# Results for crystals of space group Amm2: formation energy and effective electron mass

Using PBE in VASP, we calculate the formation energy and effective electron mass for each of 10 crystals of space group Amm2. The table shows the values.

| crystal | formation energy (eV/atom) | electron mass (mₑ) |
|---|---|---|
| Al4SbP3 | −0.446 | 0.30 |
| Zn3CdTe4 | −0.449 | 0.07 |
| AlGaIn6S8 | −0.567 | 0.53 |
| MgCd2HgSe4 | −0.668 | 0.04 |
| Zr3TiS8 | −1.224 | 0.21 |
| ZrGeO3 | −2.355 | 0.60 |
| RbLiTa2O6 | −2.605 | 0.51 |
| Ba3ZrHfSnO9 | −2.961 | 0.56 |
| NaLaTi2O6 | −3.061 | 0.85 |
| SrTiO3 | −3.163 | 0.66 |

Of all entries, Al4SbP3 shows the highest formation energy (−0.446 eV/atom) and SrTiO3 the lowest formation energy (−3.163 eV/atom). In most cases, a higher formation energy goes with a smaller effective electron mass. Al4SbP3 and MgCd2HgSe4 go against this tendency. The formation energy of Al4SbP3 is higher (−0.446 eV/atom against −0.668 eV/atom), yet its effective electron mass is larger (0.30 mₑ against 0.04 mₑ). The mean formation energy comes to −2.829 eV/atom for the 5 crystals that contain oxygen and to −0.671 eV/atom for the others.